### Table of static permittivity and Poisson's ratio for crystals that contain sulfur

Listed are 9 crystals that contain sulfur with their static permittivity and Poisson's ratio, each calculated with PBEsol in VASP.

| crystal | structure | static relative permittivity | Poisson's ratio |
|---|---|---|---|
| MgSiS3 | R-3 | 14.2 | 0.276 |
| Ga2SiS | I-42d | 15.8 | 0.266 |
| La2S3 | P-3m1 | 19.2 | 0.342 |
| K8Se3S | Pm-3m | 6.2 | 0.285 |
| Sr2PtSO6 | C2/m | 9.9 | 0.287 |
| ZrSnS4 | I-4 | 10.4 | 0.269 |
| Mg2SeS | P3m1 | 7.1 | 0.361 |
| MgSO4 | I-4 | 3.5 | 0.213 |
| Zn2CdS3 | I-4m2 | 9.4 | 0.334 |

The static permittivity does not follow the Poisson's ratio in any clear way here.